# Density and volume per atom computed for crystals that contain silicon

The density and volume per atom given below for 16 crystals that contain silicon come from calculations with PBEsol in VASP. The mean atomic mass is not a result of the calculations but follows directly from the formula.

| crystal | density (g/cm³) | mean atomic mass (u) | volume per atom (Å³) |
|---|---|---|---|
| HfSiO4 (I4_1md) | 7.4 | 45 | 10.13 |
| TaSiC2 (Pmm2) | 8.5 | 58 | 11.43 |
| ZrNi6Si3Ge3 (P-6m2) | 7.6 | 57 | 12.61 |
| TiIrSi2 (Pmc2_1) | 8.8 | 74 | 13.94 |
| NiRu3Si8 (Pmmm) | 5.7 | 49 | 14.20 |
| Hf2W3Si10 (C2/m) | 9.2 | 79 | 14.29 |
| ZrMoSi4 (P2) | 5.7 | 50 | 14.65 |
| TiSi (P4/nmm) | 4.3 | 38 | 14.76 |
| In3Ni4Si3 (Pm) | 7.4 | 66 | 14.89 |
| Ti4AlSi3 (Pm) | 4.2 | 38 | 15.01 |
| TaVSi (P3m1) | 9.3 | 87 | 15.46 |
| TiWSi (P3m1) | 9.2 | 87 | 15.62 |
| Si4Ge3Sn2C3 (Cm) | 5.0 | 50 | 16.72 |
| Li2ZnSiS4 (Pmn2_1) | 2.6 | 29 | 18.99 |
| SiGe (Cm) | 3.9 | 50 | 21.29 |
| Zn2SiGeSb4 (Pc) | 5.4 | 90 | 27.62 |

The density is highest for TaVSi (9.3 g/cm³) and lowest for Li2ZnSiS4 (2.6 g/cm³). On the whole, crystals with a higher density also tend to have a higher mean atomic mass, although the trend is not without exceptions. TaSiC2 and Zn2SiGeSb4 run against this tendency. Although the density of TaSiC2 is higher, 8.5 g/cm³ as against 5.4 g/cm³, its mean atomic mass (58 u) is lower than that of Zn2SiGeSb4 (90 u). That Zn2SiGeSb4 is less dense than TaSiC2 while having heavier atoms follows from the larger volume per atom of Zn2SiGeSb4, 27.62 Å³ against 11.43 Å³, as density is mean atomic mass over volume per atom. A further case is HfSiO4 compared with Si4Ge3Sn2C3: the density of HfSiO4 is higher (7.4 g/cm³ against 5.0 g/cm³), and still its mean atomic mass of 45 u is lower than the 50 u found for Si4Ge3Sn2C3. The lower density of Si4Ge3Sn2C3 compared with HfSiO4 comes from its larger volume per atom, 16.72 Å³ against 10.13 Å³. Since density is mean atomic mass over volume per atom, this more than makes up for the heavier atoms of Si4Ge3Sn2C3.